For 7 crystals of four elements, we calculated the refractive index, density and mean nearest-neighbour distance using PBEsol as implemented in the unnamed code, and the results are collected here.

| crystal | structure | long-wavelength refractive index | density (g/cm³) | mean nearest-neighbour distance (Å) |
|---|---|---|---|---|
| GaIn3C6N12 | R3 | 2.07 | 3.68 | 1.397 |
| YScSi2O7 | C2 | 1.86 | 3.77 | 1.728 |
| ScAl2GaN4 | Pm | 2.36 | 4.03 | 1.918 |
| SrGa2Ge2O8 | P-3 | 1.75 | 4.21 | 1.812 |
| KLiNb2O6 | R3m | 2.28 | 4.32 | 1.980 |
| NbSn2BiO6 | Amm2 | 2.46 | 6.44 | 2.034 |
| TiSnPb2O6 | Fm-3m | 2.68 | 8.81 | 2.134 |

Among these crystals, TiSnPb2O6 has the highest refractive index (2.68) and SrGa2Ge2O8 the lowest (1.75). The refractive index and the mean nearest-neighbour distance broadly rise together: where the refractive index is higher, the mean nearest-neighbour distance is mostly larger. The trend does not hold for GaIn3C6N12 and SrGa2Ge2O8. Although GaIn3C6N12 has the higher refractive index (2.07 versus 1.75), its mean nearest-neighbour distance of 1.397 Å is smaller than the 1.812 Å of SrGa2Ge2O8.